For 6 crystals with the rock-salt structure that contain chlorine we calculated the minimum direct gaps with HSE06, using VASP. The results are collected in the table below. Before these calculations, all structures had been relaxed with PBEsol. The mean atomic mass is listed for reference only. It is taken from the formula and was not calculated.

| crystal | minimum direct gap (eV) | mean atomic mass (u) |
|---|---|---|
| LiCl | 8.001 | 21.20 |
| KCl | 6.657 | 37.27 |
| RbCl | 6.391 | 60.46 |
| NaCl | 6.566 | 29.22 |
| CuCl | 4.210 | 49.50 |
| CsCl | 6.373 | 84.18 |

The largest minimum direct gap in the table belongs to LiCl, and the smallest minimum direct gap belongs to CuCl. The table shows an inverse tendency between mean atomic mass and minimum direct gap. A higher mean atomic mass mostly comes with a smaller minimum direct gap. When KCl and NaCl are compared, the tendency is reversed: KCl has the higher mean atomic mass, 37.27 u against 29.22 u, yet its minimum direct gap is larger, 6.657 eV against 6.566 eV. Do not expect a simple group trend in LiCl 8.001 eV, NaCl 6.566 eV, KCl 6.657 eV, RbCl 6.391 eV, CsCl 6.373 eV. The minimum direct gap does not move consistently in one direction as the element changes.